## Exercise: comparing density, formation energy and volume per atom across crystals of space group Pm-3m

Here are 9 crystals of space group Pm-3m together with their density, formation energy and volume per atom. These values are calculated, not measured: the method is PBEsol, and the program is Quantum ESPRESSO 7.5. One column is different: the mean atomic mass is simply taken from the formula of each crystal.

```
crystal,density (g/cm³),formation energy (eV/atom),mean atomic mass (u),volume per atom (Å³)
TaMo3C4,10.37,-0.11,64.61,10.346
TlAuPd2,15.14,-0.14,153.55,16.840
Nb3WC4,9.83,-0.43,63.83,10.780
Mg3PbSe4,5.41,-0.97,74.50,22.847
Rb4Cl3F,2.98,-2.10,58.40,32.598
K4Cl3F,2.09,-2.12,35.22,27.967
Cs4Cl3F,3.57,-2.13,82.12,38.196
Na3AgF4,3.91,-2.22,31.60,13.414
Ba3CdF8,5.27,-3.41,56.37,17.755
```

There is a clear tendency here: where the density is higher, the formation energy is usually higher too. Compare Ba3CdF8 and Rb4Cl3F. Ba3CdF8 has the higher density, 5.27 g/cm³ against 2.98 g/cm³. But its formation energy, −3.41 eV/atom, is lower than the −2.10 eV/atom of Rb4Cl3F.

The series K4Cl3F −2.12 eV/atom, Rb4Cl3F −2.10 eV/atom, Cs4Cl3F −2.13 eV/atom changes only one element, moving down a group, but the formation energy neither rises nor falls throughout. Reading down the formation energy column, TaMo3C4 has the highest value at −0.11 eV/atom, and Ba3CdF8 has the lowest at −3.41 eV/atom.